# Calculated density and mean nearest-neighbour distance of crystals of space group Fmmm

The values below are calculated, not measured. They give the density and mean nearest-neighbour distance of 15 crystals of space group Fmmm, from r2SCAN runs in GPAW. The mean atomic mass comes from the formula alone, not from the calculations.

| crystal | density (g/cm³) | mean atomic mass (u) | mean nearest-neighbour distance (Å) |
|---|---|---|---|
| Sc2PCl | 3.2 | 39.1 | 2.61 |
| Al2TeS | 3.5 | 53.4 | 2.57 |
| Ti4Si3Ge | 4.9 | 43.5 | 2.63 |
| GaInTeS | 5.2 | 86.1 | 2.79 |
| ScNbSi | 5.2 | 55.3 | 2.69 |
| Cs2Pd3Se4 | 5.6 | 100.1 | 2.76 |
| GaInTeSe | 5.7 | 97.8 | 2.70 |
| Nb3Al7Ru2 | 6.0 | 55.8 | 2.73 |
| Cs2Pd2PtSe4 | 6.2 | 110.0 | 2.77 |
| GeSn | 6.8 | 95.7 | 2.70 |
| Cs2Pt3Se4 | 7.2 | 129.7 | 2.78 |
| FeCoB | 7.8 | 41.9 | 2.13 |
| Pb2TeS | 8.2 | 143.5 | 3.08 |
| La3Ru8B6 | 9.0 | 75.9 | 2.33 |
| FePtB | 13.1 | 87.2 | 2.30 |

The mean nearest-neighbour distance ranges from 2.13 Å for FeCoB to 3.08 Å for Pb2TeS. The table shows a trend. When the mean nearest-neighbour distance is larger, the mean atomic mass is mostly higher too. Among the departures from this tendency is Ti4Si3Ge. Its mean nearest-neighbour distance of 2.63 Å exceeds the 2.30 Å of FePtB, whereas its mean atomic mass (43.5 u) is lower than the 87.2 u found for FePtB. Cs2Pd3Se4 and Nb3Al7Ru2 are close in mean nearest-neighbour distance, with 2.76 Å and 2.73 Å. In mean atomic mass they are far apart, at 100.1 u and 55.8 u.